# The ionisation energy and band gap of films that contain oxygen from calculation

Every value in the table below is a calculated one: the unnamed code was used with HISS+SOC to obtain the ionisation energy and band gap of 12 films that contain oxygen. The structures themselves come from an earlier relaxation with HSE06, not from the method used for the properties.

| crystal | crystal structure | film | ionisation energy (eV) | band gap (eV) |
|---|---|---|---|---|
| TaGaO4(010) | P2/c | 16.7 Å | 9.457 | 5.8 |
| ScZrTaO6(100) | P4_2nm | 7.2 Å | 9.426 | 5.9 |
| NbGaO4(001) | P2/c | 4.9 Å | 8.834 | 5.1 |
| BiVO4(100) | I4_1/amd | 11.0 Å | 8.670 | 4.0 |
| HfO2(101) | P4_2/nmc | 5.8 Å | 8.205 | 6.7 |
| CdSnO3(11-20) | R3c | 8.3 Å | 8.073 | 3.1 |
| Bi2SeO6(110) | Ccce | 8.0 Å | 8.064 | 4.2 |
| InBiO3(11-20) | R3c | 11.7 Å | 7.251 | 4.0 |
| CaSnO3(10-11) | R-3 | 18.2 Å | 6.666 | 4.7 |
| Ca2PtO4(100) | Pbam | 11.4 Å | 5.746 | 2.2 |
| Ba3Lu2O6(101) | I4/mmm | 4.2 Å | 5.314 | 4.1 |
| Ba4P2O(110) | Cmce | 13.0 Å | 2.715 | 1.5 |

If you sort the table by band gap, you will find that a larger band gap generally means a higher ionisation energy. Look at CaSnO3(10-11) and BiVO4(100) to see that the rule is not strict: CaSnO3(10-11) has a larger band gap (4.7 eV against 4.0 eV), but a lower ionisation energy (6.666 eV against 8.670 eV).

We see a further exception when Ba3Lu2O6(101) is compared with CdSnO3(11-20). Here Ba3Lu2O6(101) has the larger band gap, 4.1 eV against 3.1 eV for CdSnO3(11-20). Its ionisation energy, however, is lower: 5.314 eV for Ba3Lu2O6(101) and 8.073 eV for CdSnO3(11-20). The ionisation energy ranges from 2.715 eV for Ba4P2O(110) up to 9.457 eV for TaGaO4(010).